Here we compare 16 films with (11-20) faces in terms of their band gap and ionisation energy. The values were computed with PBEsol, using GPAW 26.7.0. Before these calculations, all structures were relaxed with r2SCAN.

| crystal | crystal structure | film | band gap (eV) | ionisation energy (eV) |
|---|---|---|---|---|
| GaInAs2(11-20) | P3m1 | 8.3 Å | 1.28 | 5.1 |
| KBiS2(11-20) | R-3m | 10.4 Å | 1.14 | 4.3 |
| ZnBeCdSe3(11-20) | P3m1 | 7.9 Å | 1.97 | 5.8 |
| Mg4Se3S(11-20) | P-6m2 | 4.5 Å | 2.64 | 6.1 |
| Ga2AsN(11-20) | P3m1 | 7.1 Å | 0.66 | 5.0 |
| NaTaN2(11-20) | R-3m | 4.7 Å | 0.35 | 3.7 |
| AlInAsP(11-20) | P3m1 | 6.2 Å | 1.15 | 5.4 |
| AlSb(11-20) | wurtzite | 8.7 Å | 1.29 | 5.1 |
| YTlS2(11-20) | R-3m | 7.9 Å | 1.84 | 4.8 |
| MgZnO2(11-20) | P3m1 | 8.2 Å | 2.07 | 5.7 |
| NaInSe2(11-20) | R-3m | 4.0 Å | 2.24 | 5.6 |
| Hg2SeS(11-20) | P3m1 | 6.4 Å | 1.10 | 5.7 |
| GaInSbP(11-20) | P3m1 | 8.4 Å | 1.00 | 4.8 |
| GaBP2(11-20) | R3m | 3.5 Å | 1.55 | 5.5 |
| Cd2TeSe(11-20) | P3m1 | 6.7 Å | 1.73 | 5.6 |
| NaYS2(11-20) | R-3m | 3.9 Å | 3.05 | 5.7 |

The ionisation energy is highest for Mg4Se3S(11-20) (6.1 eV) and lowest for NaTaN2(11-20) (3.7 eV). There is a general tendency for the band gap to be larger where the ionisation energy is higher. Compare Hg2SeS(11-20) with YTlS2(11-20). Although Hg2SeS(11-20) has the higher ionisation energy (5.7 eV versus 4.8 eV), its band gap of 1.10 eV is smaller than that of YTlS2(11-20), which is 1.84 eV. If we separate out the 5 crystals that contain selenium, their mean ionisation energy comes to 5.8 eV, while the rest average 5.0 eV.